**Results for crystals that contain gallium: elastic constant C11, longitudinal speed of sound, shear modulus and elastic constant C44**

Calculated values of elastic constant C11, longitudinal speed of sound, shear modulus and elastic constant C44 are given for 12 crystals that contain gallium. All calculations were carried out in VASP at the PBEsol level.

| crystal | C11 (GPa) | longitudinal speed of sound (km/s) | shear modulus (GPa) | C44 (GPa) |
|---|---|---|---|---|
| AlGa2BN4 (P-42m) | 357.10 | 9.05 | 141 | 188.3 |
| Ga3InN4 (P-43m) | 239.68 | 6.71 | 88 | 125.3 |
| GaBiO3 (cubic perovskite) | 315.29 | 5.81 | 97 | 100.1 |
| GaP (zinc blende) | 134.36 | 6.11 | 53 | 67.6 |
| AlGaIn2N4 (P3m1) | 256.13 | 6.49 | 72 | 58.5 |
| Ga2InP3 (I-4m2) | 144.62 | 5.56 | 44 | 55.5 |
| Al2GaSbP2 (I-4m2) | 133.44 | 5.81 | 39 | 48.0 |
| AlGa4InP6 (R3) | 148.40 | 5.98 | 46 | 37.9 |
| Al2GaSb3 (I-4m2) | 97.90 | 4.46 | 30 | 37.4 |
| Ga2CdS4 (I-4) | 60.17 | 4.19 | 23 | 34.2 |
| Ca2LiGa (Heusler) | 50.52 | 4.88 | 23 | 30.7 |
| AlGa2In2Sb5 (R3m) | 82.76 | 3.86 | 24 | 22.3 |

For most crystals in the table, a higher elastic constant C44 is accompanied by a higher longitudinal speed of sound. One deviation is found for GaBiO3 and AlGaIn2N4. The elastic constant C44 is 100.1 GPa for GaBiO3 and 58.5 GPa for AlGaIn2N4, while the longitudinal speed of sound is 5.81 km/s and 6.49 km/s, so the longitudinal speed of sound of GaBiO3 is lower despite its higher elastic constant C44. The 3 crystals that contain nitrogen have a mean longitudinal speed of sound of 7.42 km/s, the remaining ones a mean of 5.18 km/s. Of all entries, AlGa2BN4 has the highest longitudinal speed of sound, at 9.05 km/s, and AlGa2In2Sb5 the lowest, at 3.86 km/s.